The table covers 11 point defects in crystals that contain zinc. Their substitution energy, change in volume per atom and distance to the site's neighbours were obtained from calculations with MACE-MPA-0 in MACE 0.3.16.

\begin{tabular}{lrrrrr}
\hline
crystal & crystal structure & defect & substitution energy (eV) & change in volume (\%) & mean distance to neighbours (Å) \\
\hline
CaZnO2 & P3m1 & Ag-doped, cell of 48 atoms & 5.535 & -0.30 & 2.366 \\
MnZn2Te3 & Imm2 & Bi-doped, cell of 36 atoms & 1.527 & 0.04 & 2.745 \\
MgZn5O6 & Cm & Cu-doped, cell of 36 atoms & 2.211 & -0.04 & 2.032 \\
Zn3N2 & Ia-3 & Al-doped, cell of 40 atoms & -2.130 & -0.32 & 1.936 \\
ZnSe & zinc blende & Li-doped, cell of 32 atoms & -0.547 & 0.82 & 2.519 \\
CdZnS2 & P-4m2 & Bi-doped, −1.5\% biaxial strain in the (001) plane, cell of 32 atoms & 1.905 & 1.33 & 2.734 \\
ZnTe & wurtzite & Ag-doped, cell of 36 atoms & 1.035 & 1.09 & 2.782 \\
ZnAg2GeTe4 & I-4 & Bi-doped, cell of 32 atoms & 1.000 & 0.18 & 2.788 \\
Cu2ZnSnSe4 & I-42m & Li-doped, cell of 32 atoms & -0.173 & -1.60 & 2.495 \\
Mg2ZnS3 & Immm & Au-doped, cell of 30 atoms & 1.868 & 2.75 & 2.693 \\
Mg2ZnCdO4 & Amm2 & Al-doped, cell of 32 atoms & -3.055 & -0.54 & 1.826 \\
\hline
\end{tabular}

Au-doped Mg2ZnS3 marks the upper end of the change in volume per atom range with 2.75 %, and Li-doped Cu2ZnSnSe4 the lower end with -1.60 %. A larger change in volume per atom mostly goes with a larger distance to the site's neighbours. Au-doped Mg2ZnS3 and Bi-doped ZnAg2GeTe4 do not follow this: Au-doped Mg2ZnS3 has the larger change in volume per atom (2.75 % against 0.18 %), but its distance to the site's neighbours is smaller (2.693 Å against 2.788 Å). Cu-doped MgZn5O6 versus Li-doped Cu2ZnSnSe4 is a further counterexample: the change in volume per atom is larger for Cu-doped MgZn5O6 (-0.04 % against -1.60 %), whereas the distance to the site's neighbours is smaller for Cu-doped MgZn5O6 (2.032 Å against 2.495 Å).

The defects are neutral, and their energies are for atoms exchanged with the pure elements.